Work function and mean nearest-neighbour distance of films with (100) faces

This entry recorded the work function and mean nearest-neighbour distance of 9 films with (100) faces. All values were calculated at the PBEsol level with the unnamed plane-wave code.

| crystal | crystal structure | film | work function (eV) | mean nearest-neighbour distance (Å) |
|---|---|---|---|---|
| NiSn(100) | Pnma | 8.8 Å | 4.490 | 2.4986 |
| HfNiSi2(100) | Pmn2_1 | 5.7 Å | 4.307 | 2.4249 |
| LaNi2P2(100) | I4/mmm | 7.9 Å | 3.918 | 2.3381 |
| MgZnO2(100) | Cmmm | 15.5 Å | 5.960 | 1.9216 |
| VIr3(100) | I4/mmm | 5.7 Å | 5.114 | 2.5901 |
| Ti2In4Cd(100) | – | 10 Å, Cd at the surface | 3.993 | 2.8887 |
| NbW2Mo3(100) | C2/m | 19.0 Å | 4.189 | 2.6808 |
| Sc4InN5(100) | C2/m | 4.6 Å | 3.665 | 1.9988 |
| Nb3Si3GeAs2(100) | – | 10 Å, Ge at the surface | 4.567 | 2.5656 |

Of the crystals listed, MgZnO2(100) had the largest work function, 5.960 eV, and Sc4InN5(100) had the smallest work function, 3.665 eV. The mean nearest-neighbour distance of a crystal here gave no useful indication of its work function.